Table of volume per atom, density, formation energy and band gap for crystals of space group R-3

Below are calculated volume per atom, density, formation energy and band gap for 11 crystals of space group R-3. Method: PBE, program: SIESTA.

| crystal | volume per atom (Å³) | density (g/cm³) | formation energy (eV/atom) | band gap (eV) |
|---|---|---|---|---|
| Li2TaNbS6 | 19.197 | 4.2 | -1.032 | 0.000 |
| CoSnO3 | 11.873 | 6.3 | -1.134 | 0.000 |
| Ti3CN | 11.690 | 4.8 | -1.209 | 0.000 |
| ZnSnO3 | 12.048 | 6.4 | -1.490 | 1.106 |
| LiCuPO4 | 11.633 | 3.4 | -1.715 | 0.000 |
| LiCoPO4 | 11.493 | 3.3 | -1.815 | 0.298 |
| LiFePO4 | 11.765 | 3.2 | -1.902 | 0.000 |
| Na2MgC2O6 | 10.905 | 2.6 | -1.913 | 4.310 |
| CaZnC2O6 | 11.121 | 3.4 | -1.968 | 4.051 |
| Li2MgC2O6 | 9.446 | 2.5 | -1.970 | 4.372 |
| TaNbAg2O6 | 12.489 | 7.8 | -1.987 | 1.523 |

The 4 crystals that contain carbon have a mean band gap of 3.183 eV, the others one of 0.418 eV. As a rule, though with exceptions, the formation energy is lower where the band gap is larger. Compare ZnSnO3 and LiFePO4: ZnSnO3 has a band gap of 1.106 eV and LiFePO4 one of 0.000 eV, so ZnSnO3 has the larger band gap. Its formation energy is higher, though: -1.490 eV/atom for ZnSnO3, -1.902 eV/atom for LiFePO4.